Crystals of space group I-4m2 and their calculated formation energy and mean nearest-neighbour distance

Calculations with MACE at the MACE-MPA-0 level supply the formation energy and mean nearest-neighbour distance of the 13 crystals of space group I-4m2 assembled in the table. It should be kept in mind that such calculations cannot establish whether every one of these crystals can actually be made, and some are known only on paper.

```
crystal	formation energy (eV/atom)	mean nearest-neighbour distance (Å)
Hf2TiSiO8	-3.3608	1.7968
ErNbO4	-3.2244	2.0399
TiGeO4	-2.4552	1.9229
Li2TiPbO4	-2.1094	2.0982
MgZn2O3	-1.9635	1.9971
SnBiO4	-1.4173	2.1180
Mg6ZnS7	-1.3301	2.4488
ScAlIn2N4	-0.5537	2.1566
GdGeSn	-0.4313	2.8191
Ba2MnRuBi4	-0.2738	3.0968
InPb	0.0964	3.1603
Cu2AgIr	0.3081	2.6577
SiPb	0.5587	2.9025
```

The data suggest that the formation energy is generally higher in crystals whose mean nearest-neighbour distance is larger. One pair that goes against it is Ba2MnRuBi4 and Cu2AgIr. Although Ba2MnRuBi4 has the larger mean nearest-neighbour distance, 3.0968 Å compared with 2.6577 Å, its formation energy of -0.2738 eV/atom is lower than the 0.3081 eV/atom of Cu2AgIr. A further exception is found in InPb and SiPb: InPb has the larger mean nearest-neighbour distance (3.1603 Å against 2.9025 Å), yet its formation energy of 0.0964 eV/atom is lower than the 0.5587 eV/atom of SiPb.